For 12 point defects in crystals that contain germanium, the maximum shift of a host atom and defect formation energy were calculated with PET-OMat-S in UPET 0.3.1 and collected in the table below.

```
crystal,crystal structure,defect,max. shift of a host atom (Å),defect formation energy (eV)
Si3GeSnC3,R3m,"Si vacancy (site 3 of 3), cell of 31 atoms",0.36,-0.41
Si4GeC3,Amm2,"Si vacancy (next to 3 C), cell of 31 atoms",1.83,-0.39
Si7Ge,C2/m,"Ge-on-Si antisite (site 1 of 7), cell of 32 atoms",0.04,0.06
Si3Ge2,Cm,"Li interstitial, cell of 31 atoms",0.10,0.09
Ge7Sn,P3m1,"Sn-on-Ge antisite (site 2 of 7), cell of 32 atoms",0.17,0.18
MnAlGe,P4/nmm,"Mn vacancy, cell of 23 atoms",0.14,1.04
Ge4SnTe4S,R3m,"Ge-on-Te antisite (site 1 of 4), cell of 30 atoms",0.34,1.43
WGe2,I4/mmm,"W vacancy, cell of 26 atoms",0.02,1.55
BaLiAgGeSe4,I-4,"Li vacancy, cell of 31 atoms",0.27,2.10
Si3Ge,P2/m,"Si vacancy (next to 2 Ge and 2 Si), cell of 31 atoms",0.54,2.89
Ge,Ia-3,"Ar interstitial, cell of 33 atoms",1.50,3.48
Ge2SiN4,I-42d,"N interstitial, cell of 29 atoms",0.57,4.25
```

Between the maximum shift of a host atom and the defect formation energy, the table revealed no consistent tendency. The maximum shift of a host atom ranged from 0.02 Å for the W vacancy in WGe2 to 1.83 Å for the Si vacancy in Si4GeC3. The energies listed were for neutral defects, where atoms were exchanged with the pure elements.